# Net spin moments per atom of crystals with the cubic Laves structure

The following table gives calculated net spin moments per atom for 8 crystals with the cubic Laves structure. The calculations used r2SCAN and were carried out with VASP. Mean atomic masses are included for reference. They follow from the formula of each crystal.

| crystal | mean atomic mass (u) | net moment per atom (μB) |
|---|---|---|
| TiTa2 | 136.59 | 0.463 |
| TaCo2 | 99.61 | 1.042 |
| HfCo2 | 98.79 | 0.674 |
| HfFe2 | 96.73 | 1.215 |
| YCo2 | 68.92 | 0.657 |
| ZrMn2 | 67.03 | 0.882 |
| YFe2 | 66.87 | 1.238 |
| Fe2Ni | 56.79 | 2.049 |

Within the table, the net spin moment per atom is largest for Fe2Ni, at 2.049 μB, and smallest for TiTa2, at 0.463 μB. The net spin moment per atom and the mean atomic mass broadly move in opposite directions: where the net spin moment per atom is larger, the mean atomic mass is usually lower. The tendency does not hold for TaCo2 and YCo2. Although the net spin moment per atom of TaCo2 is larger (1.042 μB compared with 0.657 μB), its mean atomic mass, 99.61 u, is higher than that of YCo2, 68.92 u. Averaged over the 3 crystals that contain iron, the net spin moment per atom is 1.501 μB, while the remaining crystals average 0.744 μB.